This table gives density of states near the Fermi level and mean nearest-neighbour distance for 10 films that contain cadmium. None of these values are measured. They come from PBEsol calculations carried out in GPAW.

```
crystal	crystal structure	film	DOS within 0.2 eV of the Fermi level (states/eV per atom)	mean nearest-neighbour distance (Å)
SrCaCdPt2(010)	Imm2	5.8 Å	0.376	2.727
Al3Cd2B10(11-20)	–	8 Å, Cd at the surface	0.230	1.916
Li2Al10Cd3(100)	–	7 Å, Li at the surface	0.446	2.807
CdCuGe(010)	Ima2	9.5 Å	0.395	2.529
Zr9Tl2Cd(111)	–	8 Å, Tl at the surface	1.739	3.039
LiGa4CdIr2(110)	–	8 Å, Cd at the surface	0.423	2.590
Zr3Cd(111)	–	8 Å, Cd at the surface	1.512	3.046
MnCdCoSi(110)	P4mm	7.8 Å	0.676	2.420
Li7Al6Cd2(10-11)	–	11 Å, Cd at the surface	0.241	2.712
Hf4CdAu(110)	–	9 Å, Cd at the surface	1.258	2.870
```

The mean nearest-neighbour distance and the density of states near the Fermi level tend to go together in this table: a larger mean nearest-neighbour distance usually comes with a higher density of states near the Fermi level. Compare SrCaCdPt2(010) with MnCdCoSi(110). Although SrCaCdPt2(010) has the larger mean nearest-neighbour distance (2.727 Å versus 2.420 Å), its density of states near the Fermi level of 0.376 states/eV per atom is lower than the 0.676 states/eV per atom of MnCdCoSi(110). Zr9Tl2Cd(111) has the highest density of states near the Fermi level in the table (1.739 states/eV per atom), and Al3Cd2B10(11-20) the lowest (0.230 states/eV per atom).